Results for crystals of four elements: bulk modulus, shear modulus, band gap and Poisson's ratio

Each of the 11 crystals of four elements in the table has been treated with HSEsol in the unnamed code, and the bulk modulus, shear modulus, band gap and Poisson's ratio given there are the results of these calculations.

| crystal | structure | bulk modulus (GPa) | shear modulus (GPa) | band gap (eV) | Poisson's ratio |
|---|---|---|---|---|---|
| LiAl2AgTe4 | I-4 | 40.0 | 16.43 | 2.8 | 0.32 |
| LiAl2AgSe4 | I-4 | 50.8 | 19.70 | 3.1 | 0.33 |
| LiAl2AgS4 | I-4 | 60.5 | 23.74 | 3.9 | 0.33 |
| MgZnGe2As4 | I-4 | 68.3 | 35.72 | 1.2 | 0.28 |
| Ga2Cu2Se3S | C2 | 76.7 | 34.47 | 1.6 | 0.30 |
| GaCuSeS | Cc | 80.4 | 36.13 | 1.8 | 0.30 |
| Ga2Cu2SeS3 | C2 | 84.4 | 37.73 | 2.0 | 0.31 |
| ZnGaCuS3 | Cm | 84.8 | 37.18 | 1.8 | 0.31 |
| HfZn3Al2Ga | C2/m | 89.5 | 57.96 | 0.0 | 0.23 |
| HfZn3AlGa2 | C2/m | 89.8 | 56.84 | 0.0 | 0.24 |
| Sr2ScRuO6 | Fm-3m | 181.7 | 104.58 | 1.7 | 0.26 |

Crystals with a higher Poisson's ratio tend to have a larger band gap as well. A comparison of MgZnGe2As4 with Sr2ScRuO6 runs the other way. With 0.28 against 0.26, the Poisson's ratio of MgZnGe2As4 is higher, while its band gap, 1.2 eV against 1.7 eV, is smaller. Along LiAl2AgS4 3.9 eV, LiAl2AgSe4 3.1 eV, LiAl2AgTe4 2.8 eV, where only one element changes as one goes down its group, the band gap diminishes from each member to the next. Taken together, the 3 crystals that contain lithium reach a mean band gap of 3.3 eV. For the remaining crystals the mean is 1.3 eV.